Calculated outward shift of the neighbours and maximum shift of a host atom of point defects in crystals that contain germanium

The table summarizes PET-OMat-S+D3(BJ) results from UPET 0.3.1 for the outward shift of the neighbours and maximum shift of a host atom of 16 point defects in crystals that contain germanium.

```
crystal     crystal structure                                             defect  mean outward shift of neighbours (Å)  max. shift of a host atom (Å)
Si6GeC5                  P31m   Si-on-C antisite (site 2 of 2), cell of 36 atoms                                  0.26                          0.320
Si4GeSnN8                  Pm  Sn-on-Si antisite (site 1 of 4), cell of 28 atoms                                  0.21                          0.264
Zn2GeSnO6                  R3  Ge-on-Zn antisite (site 2 of 2), cell of 40 atoms                                  0.13                          0.138
ZnGeN2                   P3m1                Zn-on-Ge antisite, cell of 36 atoms                                  0.13                          0.129
Si3Ge3N8                   Pm  Ge-on-Si antisite (site 1 of 3), cell of 28 atoms                                  0.08                          0.086
Zn3SiGe2N6               C2/m         Zn vacancy (site 2 of 2), cell of 35 atoms                                  0.07                          0.134
SiGeO4                 I4_1md                       Ge vacancy, cell of 47 atoms                                  0.05                          0.129
SiGe3O8                  P2/m         Ge vacancy (site 2 of 2), cell of 47 atoms                                  0.04                          0.083
RuGe                CsCl type                Ru-on-Ge antisite, cell of 32 atoms                                  0.02                          0.042
MgGeN2                   P3m1                       Mg vacancy, cell of 35 atoms                                  0.01                          0.076
Ge3N4                  P6_3/m                       Ge vacancy, cell of 27 atoms                                  0.00                          0.223
Si9Ge3N16                  P1         N vacancy (site 3 of 16), cell of 27 atoms                                 -0.03                          0.075
ZnGeP2                  I-42d                        P vacancy, cell of 31 atoms                                 -0.03                          0.350
SiGe5N8                    Pm          N vacancy (site 1 of 8), cell of 27 atoms                                 -0.06                          0.188
SiGeSnN4                   Cm                Ge-on-Sn antisite, cell of 28 atoms                                 -0.09                          0.112
Ba3Ge4                   Cmmm         Ge vacancy (site 1 of 4), cell of 27 atoms                                 -0.14                          0.202
```

No obvious connection between the outward shift of the neighbours and the maximum shift of a host atom emerges from these values. The maximum shift of a host atom spans from 0.042 Å for the Ru-on-Ge antisite in RuGe up to 0.350 Å for the P vacancy in ZnGeP2.